# Screening of crystals of two elements by maximum zone-centre phonon frequency without LO shift and mean nearest-neighbour distance

Using the unnamed code with HSE06, we computed the maximum zone-centre phonon frequency without LO shift and mean nearest-neighbour distance for a set of 13 crystals of two elements, listed in the table that follows.

\begin{tabular}{lrr}
\hline
crystal & max. phonon at Γ, no LO shift (cm⁻¹) & mean nearest-neighbour distance (Å) \\
\hline
SiC (P6\_3mc) & 942.66 & 1.88 \\
Al4C3 (R-3m) & 890.36 & 1.96 \\
HfO2 (P4\_2/nmc) & 676.01 & 2.06 \\
Cu2O (Pn-3m) & 627.16 & 1.85 \\
Cu2C (antifluorite) & 344.99 & 2.15 \\
HfW2 (cubic Laves) & 266.49 & 2.84 \\
GaN (rock salt) & 257.48 & 2.10 \\
AlSb (Cmcm) & 246.06 & 2.78 \\
TaMo (CsCl type) & 229.40 & 2.78 \\
BaGe5 (P6/mmm) & 201.57 & 2.80 \\
WMo (CsCl type) & 189.33 & 2.73 \\
ThBi (NiAs type) & 123.51 & 3.26 \\
Cu2O (antifluorite) & 99.65 & 2.22 \\
\hline
\end{tabular}

On the whole, the mean nearest-neighbour distance and the maximum zone-centre phonon frequency without LO shift run against each other: where the mean nearest-neighbour distance is larger, the maximum zone-centre phonon frequency without LO shift tends to be lower. An exception to this trend shows up with HfW2 and Cu2O (antifluorite). Although HfW2 has the larger mean nearest-neighbour distance of the two (2.84 Å against 2.22 Å), its maximum zone-centre phonon frequency without LO shift is higher, at 266.49 cm⁻¹ against 99.65 cm⁻¹. For the 3 entries that contain carbon, the mean maximum zone-centre phonon frequency without LO shift comes to 726.00 cm⁻¹, while the remaining crystals average 291.67 cm⁻¹.